### Computed elastic constant C12 and mean nearest-neighbour distance for crystals with the rock-salt structure

The values in the table below are the elastic constant C12 and mean nearest-neighbour distance of 8 crystals with the rock-salt structure, calculated with HSE06 using the unnamed plane-wave code.

```
crystal  C12 (GPa)  mean nearest-neighbour distance (Å)
PbS           18.0                               2.9844
MgTe          27.4                               2.9647
MgSe          36.9                               2.7326
CdS           55.1                               2.7266
TaGe          49.0                               2.6086
ZrC          109.1                               2.3453
TaB          106.4                               2.2881
GaN          185.9                               2.1045
```

The elastic constant C12 and the mean nearest-neighbour distance broadly run against each other here, so that a higher elastic constant C12 usually comes with a smaller mean nearest-neighbour distance. Not every pair fits, though. CdS has an elastic constant C12 of 55.1 GPa and TaGe one of 49.0 GPa, so CdS is the one with the higher elastic constant C12, and still its mean nearest-neighbour distance of 2.7266 Å is larger than the 2.6086 Å of TaGe.